All values in the following table come from PBEsol calculations in Quantum ESPRESSO 7.5 and give the mean nearest-neighbour distance, band gap and work function of 10 films that contain mercury.

| crystal | crystal structure | film | mean nearest-neighbour distance (Å) | band gap (eV) | work function (eV) |
|---|---|---|---|---|---|
| Hg3TeS2(110) | – | 12 Å, Te at the surface | 2.5323 | 0.0 | 4.63 |
| HgTe(10-10) | P3_221 | 9.1 Å | 2.7696 | 0.0 | 4.48 |
| Na2HgSn(110) | F-43m | 7.6 Å | 3.0291 | 0.0 | 2.53 |
| Zn2Hg3(101) | – | 12 Å, Zn at the surface | 2.9108 | 0.0 | 4.38 |
| CaHgSb(10-10) | P-62m | 20.7 Å | 3.0318 | 0.0 | 3.32 |
| MgHgS2(110) | P4/mmm | 8.0 Å | 2.6197 | 0.0 | 4.84 |
| CaHg(110) | CsCl type | 7.9 Å | 3.1683 | 0.0 | 3.21 |
| ZnCu2Hg(110) | Pmmm | 8.6 Å | 2.5723 | 0.0 | 4.62 |
| In2Hg(100) | I4/mmm | 5.1 Å | 3.1234 | 0.0 | 4.02 |
| Sr4AuHgC2(001) | – | 10 Å, Hg at the surface | 2.6959 | 0.0 | 2.89 |

Crystals with a larger work function mostly have a smaller mean nearest-neighbour distance, although the trend is not strict. In2Hg(100) and Sr4AuHgC2(001) break the pattern: In2Hg(100) has the larger work function of the two (4.02 eV versus 2.89 eV), and still its mean nearest-neighbour distance (3.1234 Å) is larger than that of Sr4AuHgC2(001) (2.6959 Å). Of all the crystals in the table, CaHg(110) has the largest mean nearest-neighbour distance at 3.1683 Å, while Hg3TeS2(110) has the smallest at 2.5323 Å.